# Computed density of states near the Fermi level and Fermi velocity for a set of crystals that contain hafnium

Calculated values of density of states near the Fermi level and Fermi velocity are reported here for 17 crystals that contain hafnium. They were obtained with FLEUR MaX-R8.1 at the WC level. The crystal structures had previously been relaxed with r2SCAN. The mean atomic mass is fixed by the chemical formula and is therefore not a result of the calculations.

```
crystal,mean atomic mass (u),DOS within 0.2 eV of the Fermi level (states/eV per atom),mean Fermi velocity (×10⁵ m/s)
Hf2TaC (Imm2),137,0.78,2.79
HfTaC (P3m1),124,0.94,3.02
HfMoCN (P3m1),75,0.69,3.19
HfAg3 (Cu3Au type),126,1.18,3.31
ZrHfSi2 (P4/mmm),81,0.25,3.81
ZrHfN2 (P-3m1),74,0.37,4.14
HfB (Cmcm),95,0.54,4.18
HfMoN2 (P-6m2),76,0.43,4.75
HfTiC2 (P4/mmm),63,0.15,5.25
HfPd (CsCl type),142,0.92,5.48
HfTiC2 (R-3m),63,0.15,5.71
HfTiN2 (R-3m),64,0.40,6.40
LaHfN2 (R-3m),86,0.28,6.90
HfNbC2 (P4/mmm),74,0.30,7.00
HfTaC2 (R-3m),96,0.28,7.32
ZrHfN2 (R-3m),74,0.32,8.44
YHfN2 (R-3m),74,0.22,8.81
```

- A similar mean atomic mass does not imply a similar density of states near the Fermi level: HfMoCN and YHfN2 have a mean atomic mass of 75 u and 74 u respectively, whereas their densities of states near the Fermi level are 0.69 states/eV per atom and 0.22 states/eV per atom.
- On the whole, the density of states near the Fermi level tends to be higher where the mean atomic mass is higher.
- A comparison of ZrHfSi2 and HfTiN2 runs against this tendency. ZrHfSi2 has the higher mean atomic mass of the two (81 u against 64 u), while its density of states near the Fermi level (0.25 states/eV per atom) is lower than that of HfTiN2 (0.40 states/eV per atom).
- Of the crystals listed, 3 contain titanium. Their density of states near the Fermi level averages 0.23 states/eV per atom, whereas the remaining crystals average 0.54 states/eV per atom.